Table of mean nearest-neighbour distance and surface energy for films that contain gallium

For 17 films that contain gallium, the mean nearest-neighbour distance and surface energy were calculated with SevenNet-l3i5. The program used was SevenNet. The table below shows the results.

| crystal | crystal structure | film | mean nearest-neighbour distance (Å) | surface energy (J/m²) |
|---|---|---|---|---|
| GaP(11-20) | wurtzite | 15.3 Å | 2.36 | 0.6 |
| GaInAs2(11-20) | P3m1 | 10.5 Å | 2.52 | 0.4 |
| AlGaCu2O4(11-20) | P-3m1 | 5.8 Å | 1.84 | 0.9 |
| AgGaS2(110) | I-42d | 14.0 Å | 2.34 | 0.4 |
| ScGaIn2O6(11-20) | P-6m2 | 6.9 Å | 2.00 | 1.0 |
| Ga2InAs3(010) | Imm2 | 12.5 Å | 2.50 | 0.5 |
| Ga2InAu2(0001) | P6_3/mmc | 12.8 Å | 2.66 | 0.6 |
| Al2GaAs2P(11-20) | P3m1 | 7.9 Å | 2.40 | 0.7 |
| AlGaAg2O4(11-20) | P-3m1 | 6.0 Å | 1.91 | 0.8 |
| Al2Ga3As4P(11-20) | R3m | 6.0 Å | 2.43 | 0.7 |
| La2AlGaO6(100) | I4/m | 5.4 Å | 1.97 | 0.9 |
| LiGaAg2(110) | Heusler | 9.0 Å | 2.75 | 0.6 |
| Al2Ga2GeO8(001) | C2/m | 15.2 Å | 1.84 | 1.2 |
| Al5GaN6(10-10) | P31m | 14.1 Å | 1.87 | 2.2 |
| LiGaTe2(11-20) | R3m | 15.4 Å | 2.61 | 0.1 |
| Ga2CO(11-20) | R3m | 4.9 Å | 1.93 | 1.2 |
| Ga5AsP4(010) | Cm | 7.8 Å | 2.35 | 0.7 |

- When the crystals are compared by mean nearest-neighbour distance, those with a larger mean nearest-neighbour distance mostly have a lower surface energy.
- The tendency does not hold for Al2Ga3As4P(11-20) and AgGaS2(110). For Al2Ga3As4P(11-20), the mean nearest-neighbour distance is 2.43 Å and the surface energy is 0.7 J/m². For AgGaS2(110), they are 2.34 Å and 0.4 J/m². So Al2Ga3As4P(11-20) has the larger mean nearest-neighbour distance but the higher surface energy.
- Although Al2Ga2GeO8(001) and Al5GaN6(10-10) are almost equal in mean nearest-neighbour distance (1.84 Å, 1.87 Å), they differ clearly in surface energy (1.2 J/m², 2.2 J/m²).